# Computed formation energy and volume per atom: crystals of space group Amm2 that contain copper

SevenNet calculations with SevenNet-0 give the formation energy and volume per atom listed here for 12 crystals of space group Amm2 that contain copper.

```
crystal        formation energy (eV/atom)  volume per atom (Å³)
MnCu4HgGe2Te8                      -0.148                 28.91
In2Cu3Bi                            0.143                 20.31
In2Cu3Sb                            0.117                 19.16
YVCoCu                              0.105                 17.16
Cu3Ag3Sn2                           0.027                 16.99
Cu5AuSn2                           -0.006                 15.37
Na2CuAgO4                          -0.841                 14.95
Na2CuAuO4                          -0.881                 14.94
La2Ni5Cu5                          -0.253                 14.89
Ce2Ni5Cu5                          -0.256                 14.34
Cu2SeSO8                           -0.814                 12.15
Be3CuO4                            -2.096                  8.42
```

The formation energy is highest for In2Cu3Bi, at 0.143 eV/atom, and lowest for Be3CuO4, at -2.096 eV/atom. A higher formation energy is mostly found in crystals whose volume per atom is larger. An exception: MnCu4HgGe2Te8 has a larger volume per atom than YVCoCu (28.91 Å³ against 17.16 Å³), while its formation energy is lower (-0.148 eV/atom against 0.105 eV/atom). Na2CuAgO4 is also an exception. Its volume per atom is larger than that of La2Ni5Cu5 (14.95 Å³ against 14.89 Å³), yet its formation energy is lower (-0.841 eV/atom against -0.253 eV/atom). 4 crystals here contain oxygen. Their formation energy averages -1.158 eV/atom, against -0.034 eV/atom for the others.